Mean nearest-neighbour distance, Debye temperature, elastic constant C33 and elastic constant C11 for a set of crystals that contain strontium

The table lists the mean nearest-neighbour distance, Debye temperature, elastic constant C33 and elastic constant C11 of 11 crystals that contain strontium, calculated with MACE-MPA-0 in MACE 0.3.16.

<table>
<tr><th>crystal</th><th>structure</th><th>mean nearest-neighbour distance (Å)</th><th>elastic Debye temperature (K)</th><th>C33 (GPa)</th><th>C11 (GPa)</th></tr>
<tr><td>Sr3Ta2SnO9</td><td>P4/mmm</td><td>2.20</td><td>441.25</td><td>271.7</td><td>287.24</td></tr>
<tr><td>Sr2WO4</td><td>I4/mmm</td><td>2.16</td><td>379.90</td><td>171.4</td><td>229.68</td></tr>
<tr><td>SrZnO2</td><td>P4/mmm</td><td>2.41</td><td>448.52</td><td>206.0</td><td>180.46</td></tr>
<tr><td>SrZrPd4Si4</td><td>P4mm</td><td>2.55</td><td>281.61</td><td>153.0</td><td>166.90</td></tr>
<tr><td>SrZrO2</td><td>R3m</td><td>2.16</td><td>326.01</td><td>188.7</td><td>155.52</td></tr>
<tr><td>SrGaGeH</td><td>P3m1</td><td>2.14</td><td>313.20</td><td>63.1</td><td>104.07</td></tr>
<tr><td>SrCd2As2</td><td>P-3m1</td><td>2.85</td><td>232.97</td><td>70.2</td><td>93.40</td></tr>
<tr><td>BaSr3Sb2O</td><td>I4mm</td><td>2.93</td><td>234.47</td><td>67.8</td><td>75.06</td></tr>
<tr><td>SrEuTeSe</td><td>R3m</td><td>3.17</td><td>218.90</td><td>66.3</td><td>69.90</td></tr>
<tr><td>SrZnAl2As</td><td>P3m1</td><td>2.65</td><td>174.04</td><td>65.0</td><td>59.70</td></tr>
<tr><td>SrMnPb2</td><td>I4/mmm</td><td>3.11</td><td>132.86</td><td>23.6</td><td>47.43</td></tr>
</table>

Among the listed crystals, mean nearest-neighbour distance is largest for SrEuTeSe (3.17 Å) and smallest for SrGaGeH (2.14 Å). In most cases the Debye temperature is lower where the mean nearest-neighbour distance is larger. Compared with SrGaGeH, SrZnO2 has a larger mean nearest-neighbour distance (2.41 Å against 2.14 Å), while its Debye temperature is higher (448.52 K against 313.20 K). Another exception concerns BaSr3Sb2O and SrZnAl2As. Although BaSr3Sb2O has the larger mean nearest-neighbour distance of the two (2.93 Å against 2.65 Å), the Debye temperature of BaSr3Sb2O is higher (234.47 K against 174.04 K).